The table lists the density and mean nearest-neighbour distance of 20 crystals of space group R-3m that contain platinum, calculated with PET-OMat-S in UPET 0.3.1. Mean atomic masses are taken from the chemical formula rather than from the calculations.

```
crystal      density (g/cm³)  mean atomic mass (u)  mean nearest-neighbour distance (Å)
K4CrPtF12              3.483                    35                                2.146
Rb4CrPtF12             4.024                    45                                2.176
Cs4CrPtF12             4.286                    56                                2.215
TiPtSi4                6.070                    59                                2.501
MgPtO2                 9.292                    63                                2.191
Li2Zn4NiPt             8.162                    66                                2.544
MnFe2Ni12Pt            9.714                    67                                2.505
Al3Pt                  7.163                    69                                2.660
FeNi2Pt               12.203                    92                                2.518
Cu3Pt                 12.303                    96                                2.567
MgPt                  11.011                   110                                2.733
Sr2Pd3Pt               9.220                   115                                2.951
Cu3Pt2                14.182                   116                                2.581
MnAl2CoPt4            13.618                   119                                2.630
Pd4Pt                 13.442                   124                                2.784
CoPt                  15.532                   127                                2.654
CoCuPt2               15.470                   128                                2.646
AgPt                  15.344                   151                                2.822
PtTe                  11.224                   161                                2.628
Pt                    20.660                   195                                2.797
```

As a rule, though not always, a higher mean atomic mass comes with a higher density. Compare PtTe and Cu3Pt2: the mean atomic mass is higher for PtTe (161 u as opposed to 116 u), yet the density of PtTe is lower, at 11.224 g/cm³ against 14.182 g/cm³.

Density is mean atomic mass over volume per atom. For PtTe the volume per atom is 23.869 Å³ and for Cu3Pt2 it is 13.601 Å³, and this difference outweighs the heavier atoms of PtTe, which is why PtTe is the less dense of the pair. For K4CrPtF12 3.483 g/cm³, Rb4CrPtF12 4.024 g/cm³, Cs4CrPtF12 4.286 g/cm³, which differ only in one element taken from successive rows of the same group, the density rises each time. Crystals that contain fluorine, of which there are 3, have a mean density of 3.931 g/cm³. The rest average 12.036 g/cm³.